**Calculated maximum shift of a host atom, defect formation energy and outward shift of the neighbours of point defects in crystals that contain germanium**

Using UPET 0.3.1 with PET-OMat-S, the maximum shift of a host atom, defect formation energy and outward shift of the neighbours were calculated for 9 point defects in crystals that contain germanium, and the table below gives the values.

```
crystal     crystal structure                                                     defect  max. shift of a host atom (Å)  defect formation energy (eV)  mean outward shift of neighbours (Å)
Si3Ge                    R-3m                               Ge vacancy, cell of 31 atoms                            0.1                          2.92                                 0.097
Si4GeSnN8                  Pm                  N vacancy (site 2 of 8), cell of 27 atoms                            1.2                          2.35                                -0.047
Si4GeC3                P6_3mc                         Si-on-C antisite, cell of 32 atoms                            0.4                          1.73                                 0.255
Pt4Si3Ge               Pmn2_1                 Pt vacancy (site 3 of 3), cell of 31 atoms                            0.3                          1.67                                -0.108
W3Si4Ge2               I4/mmm                               Ge vacancy, cell of 35 atoms                            0.2                          1.51                                -0.044
NiPdGe                 P4/nmm                               Ni vacancy, cell of 23 atoms                            0.1                          0.97                                -0.053
NaAlGe                 P4/nmm                               Na vacancy, cell of 23 atoms                            0.1                          0.85                                -0.048
GeBiSbTe4                   –  Bi-on-Te antisite (next to 3 Bi), sheet, cell of 28 atoms                            0.1                          0.62                                -0.110
SiGe2Sn3N8               C2/m          Si-on-Sn antisite (6-fold site), cell of 28 atoms                            0.2                         -2.56                                -0.177
```

With 0.255 Å, the Si-on-C antisite in Si4GeC3 shows the largest outward shift of the neighbours of the set, whereas the Si-on-Sn antisite in SiGe2Sn3N8, at -0.177 Å, shows the smallest outward shift of the neighbours. Where the defect formation energy is higher, the outward shift of the neighbours is mostly larger too. Against this trend, the Pt vacancy in Pt4Si3Ge has a higher defect formation energy than the Na vacancy in NaAlGe (1.67 eV and 0.85 eV), but an outward shift of the neighbours that is smaller, -0.108 Å as opposed to -0.048 Å.